# Computed shear modulus, bulk modulus and volume per atom for crystals that contain iron

Using LAMMPS 22 Jul 2025 at the EAM level, I obtained the shear modulus, bulk modulus and volume per atom for 14 crystals that contain iron, as tabulated below. The column of mean atomic masses reflects only the composition given by each formula, not the calculations.

```
crystal        structure  shear modulus (GPa)  bulk modulus (GPa)  mean atomic mass (u)  volume per atom (Å³)
Fe2Co3Ni3          P-4m2                   60               159.9                 58.07                  11.2
FeNi2Cu             P2/m                   65               143.9                 59.19                  11.3
Fe2Co3Cu3          P-4m2                   50               128.5                 59.89                  11.6
Fe2Co6Ni6PdPt       I4mm                   61               175.1                 69.93                  11.5
FeCo2Pd             C2/m                   51               181.6                 70.03                  12.1
Fe4Co3Pt           Im-3m                   78               219.3                 74.41                  11.4
Fe2Co2Pd3           I4mm                   55               179.4                 78.40                  12.9
Fe4CoPd5          P4/mmm                   57               178.3                 81.44                  13.3
Fe3Co4Pd4Pt         Pmm2                   56               183.6                 85.34                  12.9
FeMo3              Fm-3m                  105               206.1                 85.92                  14.7
Fe2CoNi3Pt2         Pmm2                   53               181.0                 92.11                  11.7
FeCoNi2PdPt3        Pmm2                   59               209.2                115.48                  12.8
Fe2Co5NiPt8        I-42m                   63               220.6                126.61                  12.8
FePd4Pt3          I4/mmm                   69               254.7                133.35                  14.2
```

Crystals with a higher mean atomic mass tend to have a larger volume per atom as well. An exception: Fe2CoNi3Pt2 has a higher mean atomic mass than Fe2Co2Pd3 (92.11 u against 78.40 u), yet its volume per atom of 11.7 Å³ is smaller than the 12.9 Å³ of Fe2Co2Pd3. Averaged over the 11 crystals that contain cobalt, the volume per atom is 12.2 Å³. The remaining crystals average 13.4 Å³. FeMo3 shows the largest volume per atom in the table, 14.7 Å³, while Fe2Co3Ni3 shows the smallest, 11.2 Å³. I stress that calculations of this kind cannot tell whether every crystal here can be synthesised. Some are known only on paper.